# A table of point defects in crystals that contain palladium with their gap between filled and empty levels and change in volume per atom

Here are 6 point defects in crystals that contain palladium. For each one the table gives the gap between filled and empty levels and change in volume per atom. These are calculated values, from PBE runs in the unnamed code.

| crystal | crystal structure | defect | gap between filled and empty levels (eV) | change in volume (%) |
|---|---|---|---|---|
| Zr4Pd3PtSi4 | Pm | Sc-doped, cell of 24 atoms | 0.000 | 0.0 |
| PdTe2 | Pa-3 | 6.25% Br | 0.000 | −0.1 |
| Rb4Ni3Pd3S8 | C2 | Cr-doped, cell of 36 atoms | 0.260 | 0.9 |
| ZrPdSn | half-Heusler | Al-doped, cell of 24 atoms | 0.000 | −0.7 |
| K2PdBr4 | P4/mmm | Se-doped, cell of 28 atoms | 0.132 | 0.1 |
| Li2PdO2 | Immm | 6.25% N | 0.496 | 0.5 |

Compare the gap between filled and empty levels with the change in volume per atom. In most cases the crystal whose gap between filled and empty levels is larger also has the larger change in volume per atom. Li2PdO2 with 6.25% N and Cr-doped Rb4Ni3Pd3S8 break the pattern. With 0.496 eV against 0.260 eV, Li2PdO2 with 6.25% N has the larger gap between filled and empty levels. Its change in volume per atom of 0.5 % is smaller than the 0.9 % of Cr-doped Rb4Ni3Pd3S8.